For 7 crystals with the Heusler structure, the density and Fermi velocity were calculated with r2SCAN in VASP and are given in the table.

| crystal | density (g/cm³) | mean Fermi velocity (×10⁵ m/s) |
|---|---|---|
| Li2InCu | 5.258 | 11.053 |
| Li2AgAu | 8.782 | 10.194 |
| NiPd2Sn | 10.733 | 6.187 |
| Ni2HgGe | 11.561 | 5.498 |
| Ni2WSn | 12.481 | 2.911 |
| AuHgPd2 | 14.928 | 8.028 |
| Ta2NbIr | 16.079 | 3.426 |

Among the crystals listed, the density is highest for Ta2NbIr at 16.079 g/cm³ and lowest for Li2InCu at 5.258 g/cm³. Where the Fermi velocity is higher, the density is usually lower. An exception is AuHgPd2: its Fermi velocity is higher than that of Ni2HgGe (8.028 ×10⁵ m/s against 5.498 ×10⁵ m/s), yet its density is higher (14.928 g/cm³ against 11.561 g/cm³).